# Table of ionisation energy, band gap and electron affinity for films with (100) faces

I ran r2SCAN+D3(BJ) calculations in GPAW 26.7.0 for 10 films with (100) faces, and the table collects the resulting ionisation energy, band gap and electron affinity. All structures used here come from an earlier relaxation with PBEsol.

| crystal | crystal structure | film | ionisation energy (eV) | band gap (eV) | electron affinity (eV) |
|---|---|---|---|---|---|
| SiGeO4(100) | P2_1 | 4.4 Å | 8.75 | 4.99 | 3.76 |
| ZnCd2SeS2(100) | I-4m2 | 8.1 Å | 5.94 | 1.97 | 3.97 |
| AlGa4As5(100) | Imm2 | 4.0 Å | 5.57 | 1.95 | 3.62 |
| GaIn2AsP2(100) | Imm2 | 8.2 Å | 5.33 | 1.44 | 3.90 |
| GaIn2P3(100) | I-4m2 | 8.1 Å | 5.43 | 1.43 | 3.99 |
| Al2GaAs3(100) | I-4m2 | 8.0 Å | 5.53 | 1.39 | 4.14 |
| Al2Ga2In2As3P3(100) | – | 8 Å, P at the surface | 5.46 | 1.36 | 4.10 |
| Ga5As3P2(100) | Imm2 | 7.9 Å | 5.39 | 1.36 | 4.03 |
| GaInP2(100) | Pmn2_1 | 10.0 Å | 5.50 | 1.35 | 4.15 |
| Ga2InAs2P(100) | I-4m2 | 8.1 Å | 5.15 | 1.15 | 4.00 |

The band gap and the electron affinity broadly run in opposite directions here. A larger band gap usually means a smaller electron affinity, though not in every case. The trend does not hold everywhere. Al2GaAs3(100) has a larger band gap than Ga2InAs2P(100) (1.39 eV vs. 1.15 eV), and still its electron affinity (4.14 eV) is larger than that of Ga2InAs2P(100) (4.00 eV).

Splitting the table helps here: the 6 crystals that contain phosphorus average 4.03 eV in electron affinity, the others 3.87 eV. Of all the entries, GaInP2(100) comes out with the largest electron affinity (4.15 eV) and AlGa4As5(100) with the smallest (3.62 eV).